### Calculated minimum direct gap and electron affinity of films with (10-10) faces

This table collects calculated minimum direct gap and electron affinity for 17 films with (10-10) faces. The calculations were carried out in VASP 6.6.1 with PBEsol. Before these calculations, the structures were relaxed using a different method, PBE.

| crystal | crystal structure | film | minimum direct gap (eV) | electron affinity (eV) |
|---|---|---|---|---|
| InN(10-10) | wurtzite | 15.5 Å | 0.156 | 5.1 |
| KAlMo2O8(10-10) | P-3m1 | 9.7 Å | 0.734 | 5.8 |
| InP(10-10) | wurtzite | 14.6 Å | 0.786 | 4.4 |
| ZnO(10-10) | – | 11 Å, Zn at the surface | 0.857 | 5.0 |
| Sc2GaN3(10-10) | P-3m1 | 8.2 Å | 0.936 | 3.5 |
| MgZn3O4(10-10) | – | 11 Å, Mg at the surface | 1.179 | 4.0 |
| CdS(10-10) | wurtzite | 14.6 Å | 1.282 | 4.7 |
| HgSe(10-10) | P3_221 | 12.4 Å | 1.291 | 4.5 |
| ScAl2N3(10-10) | P-3m1 | 9.1 Å | 1.546 | 2.8 |
| ZnSe(10-10) | wurtzite | 10.5 Å | 1.581 | 4.1 |
| NaS(10-10) | P-62m | 4.4 Å | 1.637 | 2.5 |
| Sc2AlN3(10-10) | P-3m1 | 5.4 Å | 1.799 | 3.2 |
| AlN(10-10) | wurtzite | 10.8 Å | 2.683 | 3.1 |
| SiC(10-10) | wurtzite | 13.4 Å, H-capped | 2.804 | 2.4 |
| K2Si2Pb2O7(10-10) | P-3 | 5.0 Å | 3.243 | 1.6 |
| Cs2BrCl(10-10) | R-3m | 4.4 Å | 3.436 | 1.7 |
| BN(10-10) | wurtzite | 13.3 Å | 4.593 | 2.7 |

The minimum direct gap is largest for BN(10-10), at 4.593 eV, and smallest for InN(10-10), at 0.156 eV. Broadly speaking, the electron affinity falls as the minimum direct gap rises, though there are some exceptions. HgSe(10-10) goes against this. Its minimum direct gap is larger than that of Sc2GaN3(10-10) (1.291 eV against 0.936 eV), yet its electron affinity is larger (4.5 eV against 3.5 eV).